Using UPET 0.3.1 at the PET-MAD-S 1.6 level, we calculated the mean nearest-neighbour distance and density of 14 crystals of space group Imm2 that contain phosphorus. The table summarizes the results. Unlike the other columns, the mean atomic mass comes directly from the formula, not from the calculations.

| crystal | mean nearest-neighbour distance (Å) | mean atomic mass (u) | density (g/cm³) |
|---|---|---|---|
| HfWSbP | 2.571 | 128.8 | 11.4 |
| TaNb5P6 | 2.539 | 69.3 | 7.2 |
| GaIn2As2P | 2.523 | 80.0 | 5.2 |
| In5AsP4 | 2.564 | 77.3 | 4.9 |
| Ga2InAsP2 | 2.423 | 65.2 | 4.7 |
| AlIn2As2P | 2.521 | 72.9 | 4.7 |
| GaIn4P5 | 2.478 | 68.4 | 4.6 |
| Al2In3As2P3 | 2.476 | 64.1 | 4.3 |
| AlIn2P3 | 2.429 | 58.3 | 4.1 |
| GaB2P3 | 2.035 | 30.7 | 3.6 |
| Al3B2As3P2 | 2.231 | 38.9 | 3.6 |
| Al3AsP2 | 2.385 | 36.3 | 2.8 |
| Al3P2N | 2.072 | 26.2 | 2.6 |
| Al5P4N | 2.188 | 27.3 | 2.5 |

Crystals with a higher mean atomic mass tend to have a higher density as well. Compared with TaNb5P6, In5AsP4 has a higher mean atomic mass, 77.3 u against 69.3 u, and nevertheless a lower density, 4.9 g/cm³ against 7.2 g/cm³. In5AsP4 is the less dense of the two despite its heavier atoms, because they occupy more space: 26.244 Å³ per atom against 15.940 Å³ for TaNb5P6.

These results say nothing about the synthesis of the crystals, and several of them exist only as computed structures.